Band gap, surface energy and ionisation energy in films that contain oxygen

The band gap, surface energy and ionisation energy of 13 films that contain oxygen were calculated with PBEsol, using Quantum ESPRESSO 7.5, and are collected in the table.

| crystal | crystal structure | film | band gap (eV) | surface energy (J/m²) | ionisation energy (eV) |
|---|---|---|---|---|---|
| AlGaCu2O4(10-10) | P-3m1 | 7.6 Å | 0.902 | 0.9 | 4.93 |
| SrNiO3(10-10) | P6_3mc | 9.3 Å | 1.127 | 0.6 | 4.18 |
| TaNO(100) | P2_1/c | 9.8 Å | 1.609 | 1.4 | 6.85 |
| HfNb2O6(001) | P4_2/mnm | 4.5 Å | 1.629 | 1.5 | 4.71 |
| MgGaInO4(11-20) | R3m | 6.7 Å | 1.831 | 1.2 | 6.13 |
| MgZn5O6(10-10) | P31m | 4.9 Å | 1.941 | 1.1 | 6.21 |
| Na3PN2O6(010) | Imm2 | 10.5 Å | 2.376 | 0.2 | 5.29 |
| Ta2O5(110) | Cmmm | 3.7 Å | 2.885 | 0.6 | 6.80 |
| Al2Ge2O7(001) | C2/c | 4.6 Å | 3.309 | 1.4 | 6.62 |
| ZrTiO4(110) | C2/m | 7.3 Å | 3.408 | 0.6 | 7.40 |
| MgO(001) | rock salt | 10.5 Å | 3.662 | 1.0 | 5.27 |
| Sc2O3(0001) | P-3m1 | 16.6 Å | 3.702 | 0.6 | 6.95 |
| Y2Si2O7(110) | C2/m | 5.4 Å | 3.760 | 1.1 | 6.16 |

The surface energy of HfNb2O6(001), 1.5 J/m², is the highest surface energy in the set. At the other end lies Na3PN2O6(010), with 0.2 J/m². The band gap shows no systematic dependence on the surface energy among these crystals.